# Mean nearest-neighbour distance, band gap and density for a set of crystals that contain gallium

Listed are 19 crystals that contain gallium and their mean nearest-neighbour distance, band gap and density. The calculations used LAK and were carried out in VASP 6.6.1.

```
crystal,structure,mean nearest-neighbour distance (Å),band gap (eV),density (g/cm³)
ScAl2GaO6,P-3m1,1.91,4.30,4.3
Al2GaP3,P3m1,2.38,2.33,2.9
Li3Al2GaO6,P31m,1.79,2.11,3.2
LiGaO2,P4/mmm,1.92,1.93,5.3
Ga2AsP,R3m,2.42,1.59,4.5
Y2Sc2GaN5,I4/mmm,2.18,0.91,5.2
Al3GaSb3As,Cm,2.60,0.85,4.3
GaCuS2,P3m1,2.33,0.57,4.6
Ga4SbAs3,P6_3mc,2.53,0.54,5.1
GaIn3N4,P-43m,2.07,0.46,6.5
AlGaIn2Sb3As,Amm2,2.68,0.19,5.0
Nb3Ga,Pm-3n,2.71,0.00,7.9
AlGaCo2,P4/mmm,2.48,0.00,7.6
GaInAsN,Pm,2.20,0.00,5.7
Ga2SbN,P3m1,2.18,0.00,5.6
GaMo3,Pm-3n,2.58,0.00,9.4
GaNi3,Cu3Au type,2.55,0.00,8.7
VGa,P4/mmm,2.67,0.00,7.0
Cr3GaN,Pm-3m,2.08,0.00,7.0
```

As a rule here, the density is lower in crystals whose band gap is larger. Compare LiGaO2 with GaCuS2. With 1.93 eV against 0.57 eV, LiGaO2 has the larger band gap. Its density, however, is higher, at 5.3 g/cm³ against 4.6 g/cm³. Crystals that contain oxygen, 3 in all, average 2.78 eV in band gap, against 0.47 eV for the rest.